The table that follows reports the longitudinal speed of sound, bulk modulus, transverse speed of sound and minimum direct gap of 14 crystals of space group Cmmm that contain oxygen, each calculated with PBEsol in the unnamed plane-wave code. Calculations of this kind do not show whether all of these crystals can be made, and some of them exist only on paper.

| crystal | longitudinal speed of sound (km/s) | bulk modulus (GPa) | transverse speed of sound (km/s) | minimum direct gap (eV) |
|---|---|---|---|---|
| La4TeSO4 | 4.26 | 75.3 | 2.17 | 2.392 |
| TaSbO4 | 5.67 | 160.4 | 2.86 | 0.904 |
| MgZnO2 | 6.36 | 120.8 | 2.87 | 1.965 |
| TaSbO5 | 6.58 | 137.4 | 3.39 | 0.413 |
| HfSnO4 | 6.42 | 205.6 | 3.44 | 2.298 |
| SiSn2PbO8 | 6.56 | 193.0 | 3.52 | 0.219 |
| ZrHfO4 | 6.89 | 216.0 | 3.67 | 3.656 |
| Sr3Zr2TiO9 | 7.05 | 164.0 | 3.75 | 2.862 |
| HfSiSn2O8 | 7.14 | 217.0 | 3.92 | 2.174 |
| SiGeSn2O8 | 7.82 | 225.7 | 4.32 | 1.426 |
| Ba2CaTi3O9 | 7.65 | 182.9 | 4.35 | 1.944 |
| ZrGeO4 | 7.98 | 217.9 | 4.35 | 1.364 |
| ZrGe3O8 | 7.94 | 219.0 | 4.41 | 1.857 |
| Mg3ZnO4 | 8.28 | 164.4 | 4.87 | 3.352 |

As a rule, though not without exceptions, a higher transverse speed of sound goes along with a higher longitudinal speed of sound in this set. Compare HfSnO4 with TaSbO5. The transverse speed of sound is higher for HfSnO4 (3.44 km/s against 3.39 km/s), but the longitudinal speed of sound of HfSnO4 is lower (6.42 km/s against 6.58 km/s). For the 3 crystals that contain germanium, the mean transverse speed of sound comes to 4.36 km/s, against 3.53 km/s for all others.